**Point defects in crystals that contain silver: maximum shift of a host atom, outward shift of the neighbours and defect formation energy from calculation**

The table below lists the maximum shift of a host atom, outward shift of the neighbours and defect formation energy of 7 point defects in crystals that contain silver, all calculated with SevenNet-l3i5+D3(BJ) in SevenNet.

| crystal | crystal structure | defect | max. shift of a host atom (Å) | mean outward shift of neighbours (Å) | defect formation energy (eV) |
|---|---|---|---|---|---|
| AlGaAg2S4 | I-4 | Ag-on-S antisite, cell of 32 atoms | 0.84 | 0.19 | 3.03 |
| LaHf2AgO6 | Pmn2_1 | Ag vacancy, cell of 39 atoms | 0.07 | 0.07 | 0.31 |
| InAgSe2 | P-4m2 | Ag-on-In antisite, cell of 32 atoms | 0.07 | -0.02 | 2.22 |
| Ag5IO6 | R-3c | I-on-Ag antisite (6-fold site), cell of 24 atoms | 0.43 | 0.00 | 0.10 |
| KLiAgI3 | Pmm2 | Li vacancy, cell of 23 atoms | 0.25 | -0.07 | 2.24 |
| Ag2O | Pn-3m | Ag vacancy, cell of 23 atoms | 0.43 | -0.43 | 0.41 |
| AgHF2 | R-3m | F vacancy, cell of 51 atoms | 0.45 | -0.04 | 3.48 |

No clear link between outward shift of the neighbours and maximum shift of a host atom emerges from these rows. Of all the crystals listed, the Ag-on-S antisite in AlGaAg2S4 has the largest outward shift of the neighbours (0.19 Å) and the Ag vacancy in Ag2O the smallest outward shift of the neighbours (-0.43 Å).